The distance to the site's neighbours, substitution energy and change in volume per atom of 11 point defects in crystals that contain sulfur were calculated with r2SCAN+D3(BJ) in GPAW 26.7.0, and the results are collected in the following table.

```json
[
  {"crystal": "HfS2", "crystal structure": "CdI2 type", "defect": "Rh-doped, cell of 27 atoms", "mean distance to neighbours (Å)": 2.45, "substitution energy (eV)": 5.2, "change in volume (%)": -3.569},
  {"crystal": "HfSeS", "crystal structure": "P3m1", "defect": "Ga-doped, cell of 24 atoms", "mean distance to neighbours (Å)": 2.56, "substitution energy (eV)": 4.6, "change in volume (%)": -1.114},
  {"crystal": "WS2", "crystal structure": "P6_3/mmc", "defect": "Ir-doped, cell of 24 atoms", "mean distance to neighbours (Å)": 2.44, "substitution energy (eV)": 4.1, "change in volume (%)": 0.613},
  {"crystal": "GaS", "crystal structure": "P6_3/mmc", "defect": "Ge-doped, cell of 32 atoms", "mean distance to neighbours (Å)": 2.42, "substitution energy (eV)": 3.6, "change in volume (%)": 0.477},
  {"crystal": "Mo2Se3S", "crystal structure": "P3m1", "defect": "Sb-doped, cell of 24 atoms", "mean distance to neighbours (Å)": 2.75, "substitution energy (eV)": 2.1, "change in volume (%)": 1.220},
  {"crystal": "TiSnSeS3", "crystal structure": "P3m1", "defect": "Bi-doped, cell of 24 atoms", "mean distance to neighbours (Å)": 2.97, "substitution energy (eV)": 2.0, "change in volume (%)": 2.366},
  {"crystal": "Sn2SeS3", "crystal structure": "P3m1", "defect": "As-doped, cell of 24 atoms", "mean distance to neighbours (Å)": 2.71, "substitution energy (eV)": 1.8, "change in volume (%)": -0.104},
  {"crystal": "Hf2Se3S", "crystal structure": "Pm", "defect": "Te-doped, cell of 24 atoms", "mean distance to neighbours (Å)": 2.87, "substitution energy (eV)": 0.9, "change in volume (%)": 1.871},
  {"crystal": "GeSnSe3S", "crystal structure": "P3m1", "defect": "Bi-doped, cell of 24 atoms", "mean distance to neighbours (Å)": 2.85, "substitution energy (eV)": 0.5, "change in volume (%)": 4.305},
  {"crystal": "ZrTiSeS3", "crystal structure": "P3m1", "defect": "I-doped, cell of 24 atoms", "mean distance to neighbours (Å)": 2.84, "substitution energy (eV)": 0.0, "change in volume (%)": 2.415},
  {"crystal": "HfTiS4", "crystal structure": "P-3m1", "defect": "Sc-doped, cell of 24 atoms", "mean distance to neighbours (Å)": 2.54, "substitution energy (eV)": -0.4, "change in volume (%)": 0.595}
]
```

Distance to the site's neighbours and change in volume per atom are positively correlated in this set: crystals whose distance to the site's neighbours is larger mostly have a larger change in volume per atom. The trend does not hold for Ga-doped HfSeS and Ir-doped WS2. Although the distance to the site's neighbours of Ga-doped HfSeS, 2.56 Å, is larger than that of Ir-doped WS2, 2.44 Å, the change in volume per atom of Ga-doped HfSeS (-1.114 %) is smaller than that of Ir-doped WS2 (0.613 %). Although the distance to the site's neighbours of Rh-doped HfS2, 2.45 Å, is almost equal to that of Ir-doped WS2, 2.44 Å, their changes in volume per atom differ clearly, at -3.569 % and 0.613 %. The pure elements serve as the reference for the exchanged atoms, and all defects are neutral.